Calculated electron affinity, band gap and ionisation energy for films with (001) faces

GPAW calculations at the HSE06@PBE level gave the electron affinity, band gap and ionisation energy of the 13 films with (001) faces listed here. The structures were relaxed beforehand with PBEsol.

| crystal | crystal structure | film | electron affinity (eV) | band gap (eV) | ionisation energy (eV) |
|---|---|---|---|---|---|
| KSbF6(001) | Fm-3m | 13.6 Å | 3.73 | 7.74 | 11.465 |
| AlHO2(001) | Pa-3 | 11.9 Å | 2.27 | 6.03 | 8.299 |
| LiI(001) | rock salt | 5.9 Å | 1.56 | 5.15 | 6.704 |
| Al2O3(001) | C2/m | 21.9 Å | 3.22 | 4.71 | 7.933 |
| Li2PtF6(001) | P4_2/mnm | 18.3 Å | 3.93 | 4.60 | 8.529 |
| NaH(001) | rock salt | 21.6 Å | 0.82 | 4.10 | 4.917 |
| MgS(001) | rock salt | 7.8 Å | 2.36 | 3.87 | 6.226 |
| Ba2SnO4(001) | I4/mmm | 6.6 Å | 1.14 | 3.75 | 4.890 |
| ZnSb2O6(001) | P4_2/mnm | 18.7 Å | 6.10 | 2.45 | 8.550 |
| PdPtSe4(001) | P2_1/c | 5.9 Å | 4.13 | 1.64 | 5.775 |
| PbSe(001) | rock salt | 6.1 Å | 3.01 | 1.60 | 4.603 |
| Si(001) | diamond | 14.9 Å, H-capped | 3.64 | 1.59 | 5.237 |
| PbTe(001) | rock salt | 16.1 Å | 3.58 | 1.10 | 4.678 |

- As a rule, a higher ionisation energy goes with a larger band gap in this table.
- ZnSb2O6(001) runs against this: its ionisation energy is higher than that of LiI(001) (8.550 eV against 6.704 eV), but its band gap is smaller (2.45 eV against 5.15 eV).
- The tendency also fails for PdPtSe4(001) and NaH(001). Although the ionisation energy of PdPtSe4(001) is higher (5.775 eV against 4.917 eV), its band gap is smaller (1.64 eV against 4.10 eV for NaH(001)).
- The band gap is largest for KSbF6(001) (7.74 eV) and smallest for PbTe(001) (1.10 eV).